The rows hold 11 crystals of the CsCl type. Their density of states near the Fermi level, density and volume per atom are calculated values, obtained with PBEsol in VASP.

```json
[
  {"crystal": "ZnRe", "DOS within 0.2 eV of the Fermi level (states/eV per atom)": 0.8, "density (g/cm³)": 15.352, "volume per atom (Å³)": 13.6},
  {"crystal": "RhRu", "DOS within 0.2 eV of the Fermi level (states/eV per atom)": 2.1, "density (g/cm³)": 12.244, "volume per atom (Å³)": 13.8},
  {"crystal": "TiIr", "DOS within 0.2 eV of the Fermi level (states/eV per atom)": 1.7, "density (g/cm³)": 13.595, "volume per atom (Å³)": 14.7},
  {"crystal": "CoSn", "DOS within 0.2 eV of the Fermi level (states/eV per atom)": 1.0, "density (g/cm³)": 9.859, "volume per atom (Å³)": 15.0},
  {"crystal": "ZnAg", "DOS within 0.2 eV of the Fermi level (states/eV per atom)": 0.2, "density (g/cm³)": 9.487, "volume per atom (Å³)": 15.2},
  {"crystal": "AlCd", "DOS within 0.2 eV of the Fermi level (states/eV per atom)": 0.4, "density (g/cm³)": 5.839, "volume per atom (Å³)": 19.8},
  {"crystal": "HfIn", "DOS within 0.2 eV of the Fermi level (states/eV per atom)": 1.3, "density (g/cm³)": 11.555, "volume per atom (Å³)": 21.1},
  {"crystal": "AlSb", "DOS within 0.2 eV of the Fermi level (states/eV per atom)": 0.5, "density (g/cm³)": 5.696, "volume per atom (Å³)": 21.7},
  {"crystal": "DyAl", "DOS within 0.2 eV of the Fermi level (states/eV per atom)": 4.8, "density (g/cm³)": 6.982, "volume per atom (Å³)": 22.5},
  {"crystal": "SnPb", "DOS within 0.2 eV of the Fermi level (states/eV per atom)": 0.6, "density (g/cm³)": 9.662, "volume per atom (Å³)": 28.0},
  {"crystal": "LaSm", "DOS within 0.2 eV of the Fermi level (states/eV per atom)": 5.3, "density (g/cm³)": 7.109, "volume per atom (Å³)": 33.8}
]
```

The largest volume per atom belongs to LaSm (33.8 Å³), and the smallest volume per atom to ZnRe (13.6 Å³). Crystals with a larger volume per atom tend to have a lower density. One exception is SnPb. Its volume per atom is larger than that of AlCd, 28.0 Å³ against 19.8 Å³. Yet its density is higher, 9.662 g/cm³ against 5.839 g/cm³. SnPb is denser than AlCd, although its volume per atom is larger. The reason is atomic mass: 162.95 u on average, against 69.70 u. Density is mean atomic mass over volume per atom, so this explains it fully.